Below are formation energy, effective electron mass and volume per atom of 8 crystals that contain gallium, calculated with PBE using VASP. PBE usually gives volumes slightly larger than measured, and so densities slightly too low. Not every crystal listed is known to be makeable. Calculations of this kind cannot decide that, and some exist only on paper.

| crystal | formation energy (eV/atom) | electron mass (mₑ) | volume per atom (Å³) |
|---|---|---|---|
| Al3Ga2Sb5 (Cm) | -0.1621 | 0.04 | 30.16 |
| Lu2AlGaIn2N6 (Pm) | -0.6322 | 0.16 | 11.88 |
| GaAlN2 (Pmc2_1) | -0.9357 | 0.24 | 11.19 |
| Sc4AlGa3N8 (Pm) | -1.1227 | 0.35 | 12.93 |
| LuGaAg2O4 (C2/m) | -1.7526 | 0.33 | 14.16 |
| Sr3GaPO7 (P6_3mc) | -2.5623 | 0.46 | 16.63 |
| Li4Al3GaO8 (C2) | -2.5706 | 0.47 | 10.95 |
| CaYGaO4 (I4mm) | -2.7017 | 0.63 | 12.30 |

On the whole, effective electron mass runs against formation energy: where the formation energy is higher, the effective electron mass tends to be smaller. The trend does not hold for Sc4AlGa3N8 and LuGaAg2O4. Although the formation energy of Sc4AlGa3N8 is higher (-1.1227 eV/atom versus -1.7526 eV/atom), its effective electron mass is larger (0.35 mₑ versus 0.33 mₑ). At the top of the range in formation energy stands Al3Ga2Sb5 with -0.1621 eV/atom. At the bottom stands CaYGaO4 with -2.7017 eV/atom.